Overview of distance to the site's neighbours and change in volume per atom for point defects in crystals that contain palladium

The table below lists the distance to the site's neighbours and change in volume per atom of 17 point defects in crystals that contain palladium, all calculated with EAM in LAMMPS.

```
crystal    crystal structure                      defect  mean distance to neighbours (Å)  change in volume (%)
Cu3Pd             Cu3Au type                    8.33% Au                           2.6614                   2.9
PdPt                    R-3m  Pb-doped, cell of 32 atoms                           2.8876                   2.6
CoNiPd                  P3m1                    11.1% Ag                           2.6628                   2.0
Ni2Pd                 I4/mmm  Au-doped, cell of 27 atoms                           2.6330                   1.9
Fe3Co5Pd2               P3m1                    16.7% Al                           2.6947                   1.8
Ni3Pd             Cu3Au type                    4.17% Au                           2.6275                   1.7
Co2Pd                  P-6m2                      25% Au                           2.6698                   1.3
FePd                    R-3m                    12.5% Ag                           2.6812                   1.2
Ti2Pd3                  Cmcm                    8.33% Ag                           2.8763                   0.7
Co5Ni4Pd                P3m1                      25% Fe                           2.5255                   0.4
Co5Pd                  P-6m2                      20% Fe                           2.5823                   0.4
Fe2NiPd               P4/mmm                      25% Co                           2.5998                   0.1
CoNiPd2                 Pmm2                    12.5% Fe                           2.6302                   0.0
FePd3             Cu3Au type                    12.5% Ni                           2.7071                   0.0
Co5Pd2                  R-3m                      20% Ni                           2.5490                  −0.3
FeAuPd6               P4/mmm  Pt-doped, cell of 32 atoms                           2.7514                  −0.5
Pd2Pt3                  C2/m  Ni-doped, cell of 30 atoms                           2.7104                  −0.8
```

Sorting by distance to the site's neighbours does not bring the change in volume per atom into any recognisable order. Compare Cu3Pd with 8.33% Au and Co2Pd with 25% Au. Their distances to the site's neighbours are close, 2.6614 Å and 2.6698 Å, while their changes in volume per atom are clearly apart, 2.9 % and 1.3 %.